## Calculated density, elastic constant C13 and elastic constant C11 of crystals that contain lead

For 9 crystals that contain lead, the density, elastic constant C13 and elastic constant C11 were calculated with PBEsol. The program used was the unnamed code. The table below shows the results.

| crystal | density (g/cm³) | C13 (GPa) | C11 (GPa) |
|---|---|---|---|
| Ca2PbF6 (P-3m1) | 5.1 | 63.9 | 115 |
| ZnPbP2 (I-42d) | 5.9 | 49.4 | 93 |
| Ca3La3Pb2 (R-3m) | 6.3 | 13.3 | 76 |
| Pb4TeSe2S (P3m1) | 6.6 | 16.1 | 46 |
| SiPbC2 (P3m1) | 7.7 | 60.8 | 277 |
| AgPbAs (P4_2/mmc) | 7.9 | 34.2 | 113 |
| SnPb6Se7 (R-3m) | 8.1 | 41.9 | 93 |
| Pb3TeSeS (P3m1) | 8.2 | 40.5 | 90 |
| Pb4Te3Se (R3m) | 8.2 | 29.4 | 70 |

Of all crystals in the table, SiPbC2 has the highest elastic constant C11 and Pb4TeSe2S the lowest. Crystals with a higher elastic constant C11 mostly have a higher elastic constant C13 as well. This is a tendency, not a strict rule. Compare AgPbAs and ZnPbP2. AgPbAs has the higher elastic constant C11, 113 GPa against 93 GPa. Its elastic constant C13, however, is lower: 34.2 GPa against 49.4 GPa. For the 4 crystals that contain selenium, the mean elastic constant C11 is 75 GPa, compared with 135 GPa for the others. Although Ca2PbF6 and AgPbAs are almost equal in elastic constant C11 (115 GPa, 113 GPa), they differ clearly in elastic constant C13 (63.9 GPa, 34.2 GPa).